Band gaps of crystals of space group P321

Using GPAW with PBE0@PBE, band gaps were calculated for 7 crystals of space group P321. The table gives the results. Relaxation of the structures was done separately, with PBEsol, before the runs listed here. The mean atomic mass is not a calculated result. It follows directly from the formula.

| crystal | band gap (eV) | mean atomic mass (u) |
|---|---|---|
| Si3GeO8 | 6.58 | 23.7 |
| SiGeO4 | 6.56 | 27.5 |
| ZrSiO4 | 7.13 | 30.6 |
| SnSiO4 | 4.80 | 35.1 |
| K3Sb2Cl9 | 3.76 | 48.6 |
| Rb3Sb2Cl9 | 3.63 | 58.5 |
| Cs3Sb2Cl9 | 3.53 | 68.7 |

Of all entries, ZrSiO4 has the largest band gap (7.13 eV) and Cs3Sb2Cl9 the smallest (3.53 eV). Crystals with a larger band gap mostly have a lower mean atomic mass, though not in every case. ZrSiO4 and Si3GeO8 go against this: ZrSiO4 has the larger band gap (7.13 eV against 6.58 eV), yet its mean atomic mass is higher, 30.6 u against 23.7 u. In K3Sb2Cl9 3.76 eV, Rb3Sb2Cl9 3.63 eV, Cs3Sb2Cl9 3.53 eV, only one element changes, moving down its group, and each step lowers the band gap. Splitting the table, the 3 crystals that contain chlorine give a mean band gap of 3.64 eV, and the remaining ones 6.27 eV.